Calculated band gap and ionisation energy of films with (11-20) faces

For 11 films with (11-20) faces, the band gap and ionisation energy were calculated with HSE06@PBE, using GPAW. The results are given in the following table. The crystal structures had been relaxed beforehand with r2SCAN.

| crystal | crystal structure | film | band gap (eV) | ionisation energy (eV) |
|---|---|---|---|---|
| CsClO3(11-20) | R3m | 6.3 Å | 6.53 | 7.3 |
| GaP(11-20) | wurtzite | 3.8 Å | 2.72 | 6.2 |
| GaBN2(11-20) | P3m1 | 5.7 Å | 3.12 | 6.0 |
| AlAs(11-20) | wurtzite | 14.0 Å | 2.12 | 5.7 |
| InAlN2(11-20) | R3m | 5.0 Å | 1.47 | 5.7 |
| SiGe(11-20) | wurtzite | 5.9 Å, H-capped | 2.85 | 5.5 |
| CdPbTeS(11-20) | R3m | 6.3 Å | 2.50 | 5.4 |
| AlInSbP(11-20) | R3m | 6.4 Å | 0.99 | 5.4 |
| Si3Ge(11-20) | R3m | 15.5 Å, H-capped | 1.44 | 4.9 |
| YTlS2(11-20) | R-3m | 5.9 Å | 1.87 | 4.7 |
| Cs2O(11-20) | R-3m | 6.2 Å | 2.04 | 3.4 |

Crystals with a higher ionisation energy generally also had a larger band gap. This did not hold for AlInSbP(11-20) and Cs2O(11-20). The ionisation energy of AlInSbP(11-20), 5.4 eV, exceeded that of Cs2O(11-20), 3.4 eV, but the band gap of AlInSbP(11-20) was smaller, at 0.99 eV against 2.04 eV. Among the crystals in the table, 3 contain aluminium. Their mean band gap was 1.53 eV, while that of the others was 2.88 eV. The largest band gap in the table was found for CsClO3(11-20) (6.53 eV), the smallest for AlInSbP(11-20) (0.99 eV).